Crystals of three elements: elastic constant C12, band gap and lattice thermal conductivity at 300 K

The values in the table are computed ones: the elastic constant C12, band gap and lattice thermal conductivity at 300 K of 8 crystals of three elements, from PBEsol runs in GPAW 26.7.0.

| crystal | structure | C12 (GPa) | band gap (eV) | lattice thermal conductivity at 300 K (W/(m K)) |
|---|---|---|---|---|
| AlBO3 | R-3c | 146.8 | 5.8 | 41.6 |
| CaMgS2 | P4/mmm | 47.5 | 2.1 | 5.5 |
| KMgF3 | cubic perovskite | 39.6 | 7.2 | 6.0 |
| MgCdS2 | P-4m2 | 37.7 | 2.0 | 10.9 |
| CaClF | P4/nmm | 36.5 | 5.5 | 3.3 |
| Al3AsP2 | I-4m2 | 35.2 | 1.4 | 42.0 |
| Be4Te3Se | P-4m2 | 21.6 | 1.7 | 45.2 |
| KCdP | P4/nmm | 14.3 | 0.6 | 2.7 |

- The elastic constant C12 and the band gap broadly move together here. Where the elastic constant C12 is higher, the band gap is mostly larger too.
- An example that breaks the trend is AlBO3, which has a higher elastic constant C12 than KMgF3 (146.8 GPa and 39.6 GPa) but a band gap that is smaller (5.8 eV and 7.2 eV).
- AlBO3 has the highest elastic constant C12 in the table, at 146.8 GPa, and KCdP has the lowest elastic constant C12, at 14.3 GPa.